**Minimum direct gap, Poisson's ratio, elastic constant C12 and Young's modulus of crystals that contain arsenic: calculated values**

Calculations with LDA in GPAW 26.7.0 provided the minimum direct gap, Poisson's ratio, elastic constant C12 and Young's modulus of the 13 crystals that contain arsenic collected in the following table.

| crystal | structure | minimum direct gap (eV) | Poisson's ratio | C12 (GPa) | Young's modulus (GPa) |
|---|---|---|---|---|---|
| BaLiAs | P6_3/mmc | 0.732 | 0.207 | 18.68 | 74.60 |
| CsMg4As2P | P4/mmm | 1.122 | 0.218 | 17.29 | 56.67 |
| BaLiAs | P-6m2 | 0.439 | 0.237 | 24.73 | 64.46 |
| AlAs | Pa-3 | 0.365 | 0.250 | 46.91 | 112.61 |
| RbMg4As2P | P4/mmm | 1.148 | 0.253 | 16.26 | 48.45 |
| AlGaSbAs | P3m1 | 0.328 | 0.268 | 44.24 | 91.06 |
| Al2GaSbAs2 | I-4m2 | 0.974 | 0.269 | 27.81 | 94.59 |
| Al4As3P | P-43m | 1.210 | 0.272 | 60.19 | 108.53 |
| Al3As2P | P3m1 | 2.171 | 0.273 | 52.03 | 109.80 |
| Al3SbAs2 | I-4m2 | 1.169 | 0.273 | 29.13 | 93.30 |
| Al2AsP | P-4m2 | 1.300 | 0.274 | 35.21 | 112.53 |
| AlAs | wurtzite | 1.734 | 0.277 | 53.17 | 101.35 |
| In4AsP3 | I-42m | 0.350 | 0.294 | 54.72 | 85.32 |

Crystals with a higher Poisson's ratio generally have a higher elastic constant C12 as well, although the relation is not strict. Al2GaSbAs2 and AlAs (Pa-3) do not follow the tendency. The Poisson's ratio is 0.269 for Al2GaSbAs2 and 0.250 for AlAs (Pa-3), so higher for Al2GaSbAs2, while the elastic constant C12 of Al2GaSbAs2 (27.81 GPa) is lower than that of AlAs (Pa-3) (46.91 GPa). Although the Poisson's ratio of Al2AsP (0.274) is close to that of AlAs (wurtzite) (0.277), the two crystals differ markedly in elastic constant C12: 35.21 GPa against 53.17 GPa.